Computed maximum gap near the Fermi level and maximum shift of a host atom of selected point defects in crystals that contain selenium

The table lists the maximum gap near the Fermi level and maximum shift of a host atom of 8 point defects in crystals that contain selenium, calculated with r2SCAN in the unnamed plane-wave code.

| crystal | crystal structure | defect | max. gap near the Fermi level (eV) | max. shift of a host atom (Å) |
|---|---|---|---|---|
| PbSe | rock salt | Pb interstitial, cell of 33 atoms | 0.55 | 0.5 |
| ZnCdTeSe | Cm | Se vacancy (next to 3 Cd and 1 Zn), cell of 23 atoms | 0.61 | 0.9 |
| Pb7Se2S5 | C2/m | Pb vacancy (site 2 of 4), cell of 27 atoms | 0.97 | 0.2 |
| Zn3Cd4SeS6 | R3m | Se-on-S antisite (site 1 of 6), cell of 42 atoms | 1.23 | 0.1 |
| Ga2CdSe4 | I-4 | Se vacancy, cell of 34 atoms | 2.01 | 0.6 |
| MgCdSeS | Pmm2 | S-on-Se antisite, cell of 32 atoms | 2.18 | 0.1 |
| Zn5Be2Se3S4 | R3m | Zn vacancy (site 4 of 5), cell of 55 atoms | 2.48 | 0.1 |
| Zn3Be2SeS4 | R3m | Se-on-S antisite (site 2 of 4), cell of 40 atoms | 2.72 | 0.1 |

The maximum shift of a host atom and the maximum gap near the Fermi level tend to change in opposite directions: crystals with a larger maximum shift of a host atom mostly have a smaller maximum gap near the Fermi level. The Se vacancy in Ga2CdSe4 has a larger maximum shift of a host atom than the Pb vacancy in Pb7Se2S5 (0.6 Å against 0.2 Å), but its maximum gap near the Fermi level is larger (2.01 eV against 0.97 eV). The mean maximum gap near the Fermi level is 1.92 eV for the 5 crystals that contain sulfur and 1.06 eV for all other crystals in the table.